## Distance to the site's neighbours, substitution energy, maximum gap near the Fermi level and change in volume per atom of selected point defects in crystals that contain carbon

Calculation setup: r2SCAN, code unnamed. The table gives distance to the site's neighbours, substitution energy, maximum gap near the Fermi level and change in volume per atom for 10 point defects in crystals that contain carbon.

| crystal | crystal structure | defect | mean distance to neighbours (Å) | substitution energy (eV) | max. gap near the Fermi level (eV) | change in volume (%) |
|---|---|---|---|---|---|---|
| KCaCO3F | P-6m2 | Rb-doped, cell of 28 atoms | 2.885 | 0.136 | 5.0 | 1.2 |
| MgCN2 | R-3m | Se-doped, cell of 64 atoms | 1.721 | 5.456 | 3.3 | 3.2 |
| CuCSN | R3m | Se-doped, cell of 32 atoms | 1.813 | 0.564 | 2.3 | 1.8 |
| CdCN2 | R-3m | Ge-doped, cell of 64 atoms | 1.673 | 3.197 | 2.0 | 1.5 |
| CsAgC2 | P4_2/mmc | Si-doped, cell of 32 atoms | 1.655 | 1.887 | 1.9 | 0.3 |
| SiC | zinc blende | Te-doped, cell of 32 atoms | 2.088 | 7.221 | 1.6 | 2.7 |
| MnCN2 | R-3m | P-doped, cell of 32 atoms | 1.614 | 2.396 | 1.5 | 4.0 |
| ZrSiC2 | R3m | Ga-doped, cell of 28 atoms | 2.152 | 1.539 | 1.4 | 1.2 |
| HfSi5C6 | Pm | N-doped, cell of 24 atoms | 1.952 | -0.333 | 1.3 | -0.9 |
| Al2TeC | R3m | Cd-doped, cell of 64 atoms | 2.171 | 1.493 | 0.2 | 0.3 |

As a rule, substitution energy and change in volume per atom go up together here: a higher substitution energy mostly comes with a larger change in volume per atom. The tendency breaks for Si-doped CsAgC2 and Se-doped CuCSN. Although the substitution energy of Si-doped CsAgC2 (1.887 eV) is higher than that of Se-doped CuCSN (0.564 eV), the change in volume per atom of Si-doped CsAgC2 (0.3 %) is smaller than that of Se-doped CuCSN (1.8 %).

For the defects: neutral charge state, with the pure elements as the reservoir for exchanged atoms.